Each of the 12 point defects in crystals that contain sulfur in the table has been treated with r2SCAN in the unnamed code, and the density of states near the Fermi level and maximum atomic spin moment given there are the results of these calculations. Geometries were taken from an earlier relaxation with PBEsol.

| crystal | crystal structure | defect | DOS within 0.4 eV of the Fermi level (states/eV per atom) | max. spin moment of an atom (μB) |
|---|---|---|---|---|
| NdS | rock salt | Nd vacancy, cell of 31 atoms | 1.1 | 3.33 |
| Co3S4 | Fd-3m | Co-on-S antisite, cell of 28 atoms | 0.6 | 2.09 |
| VCr2Te4SeS | – | V-on-Cr antisite (6-fold site), sheet, cell of 27 atoms | 0.5 | 2.45 |
| VS2 | – | Hf-doped, sheet, cell of 36 atoms | 0.4 | 0.81 |
| Cr2CuS4 | spinel | Cu vacancy, cell of 27 atoms | 0.4 | 2.57 |
| Cr2FeS4 | spinel | Co-doped, cell of 28 atoms | 0.3 | 3.09 |
| Mn2SeS | C2/m | P-doped, +3.6% biaxial strain in the (11-20) plane, cell of 36 atoms | 0.3 | 4.25 |
| VTl2CS | P-6m2 | N-doped, cell of 35 atoms | 0.2 | 1.11 |
| In2FeS4 | spinel | O-doped, cell of 28 atoms | 0.2 | 3.22 |
| CoSbS | Pmn2_1 | Mn-doped, cell of 24 atoms | 0.2 | 2.02 |
| Nb3CrS6 | P6_322 | Cr-on-Nb antisite (site 2 of 2), cell of 40 atoms | 0.2 | 2.78 |
| MnCdSeS | R3m | Se vacancy, cell of 31 atoms | 0.0 | 4.33 |

In this set, knowing the density of states near the Fermi level of a crystal says little about its maximum atomic spin moment. Taken together, the 3 crystals that contain vanadium reach a mean maximum atomic spin moment of 1.46 μB. For the remaining crystals the mean is 3.08 μB. The largest maximum atomic spin moment in the table, 4.33 μB, belongs to the Se vacancy in MnCdSeS, whereas Hf-doped VS2 has the smallest, 0.81 μB.